This table gives calculated values of the band gaps for 9 crystals that contain titanium, obtained with HSE06 in VASP. Before these calculations, the structures had been relaxed with a different method, PBE. No calculation is involved in the mean atomic mass, which follows from the composition given by the formula. Whether every crystal listed here can actually be made is not settled by such calculations, and some are known only on paper.

\begin{tabular}{lrrr}
\hline
crystal & structure & mean atomic mass (u) & band gap (eV) \\
\hline
Zr2TiSiO8 & Cmmm & 32 & 3.25 \\
ZrTi2GeO8 & P2 & 32 & 4.27 \\
ZrHfTi2O8 & C222 & 41 & 3.69 \\
La2MgTiO6 & P2\_1/c & 45 & 4.83 \\
SrTi2PbO6 & Fm-3m & 49 & 3.25 \\
Ba2TiRuO6 & P4/mmm & 52 & 0.00 \\
Hf3TiO8 & Cmmm & 59 & 3.09 \\
TiSe & NiAs type & 63 & 0.00 \\
HfTiPb2O6 & P4/mmm & 74 & 2.84 \\
\hline
\end{tabular}

Sorted by band gap, the crystals fall roughly into the reverse order by mean atomic mass. A larger band gap usually comes with a lower mean atomic mass. La2MgTiO6 and Zr2TiSiO8 run against this tendency. Although the band gap of La2MgTiO6 is larger, 4.83 eV as against 3.25 eV, its mean atomic mass (45 u) is higher than that of Zr2TiSiO8 (32 u).